Computed maximum gap near the Fermi level and maximum atomic spin moment across point defects in crystals that contain sulfur

Below are 6 point defects in crystals that contain sulfur with their maximum gap near the Fermi level and maximum atomic spin moment, as calculated using VASP with HSE03. Prior to the calculations, each structure was relaxed with PBE.

| crystal | crystal structure | defect | max. gap near the Fermi level (eV) | max. spin moment of an atom (μB) |
|---|---|---|---|---|
| AlGa3S6 | Cm | Ga vacancy (site 3 of 3), cell of 29 atoms | 1.1 | 0.3 |
| MgCdTeS | P3m1 | Cu-doped, +1% biaxial strain in the (0001) plane, cell of 36 atoms | 0.6 | 0.3 |
| GaS | – | 5.56% As, sheet | 1.8 | 0.3 |
| B2TeS2 | I4_1md | Sn-doped, cell of 30 atoms | 0.8 | 0.2 |
| ZnS | wurtzite | H interstitial, −0.5% biaxial strain in the (0001) plane, cell of 37 atoms | 2.0 | 0.2 |
| GeS | – | Cl-doped, sheet, cell of 32 atoms | 1.1 | 0.1 |

Of all entries, the H interstitial in ZnS has the largest maximum gap near the Fermi level at 2.0 eV, while Cu-doped MgCdTeS has the smallest at 0.6 eV. Sorting by maximum gap near the Fermi level does not bring the maximum atomic spin moments into any recognisable pattern.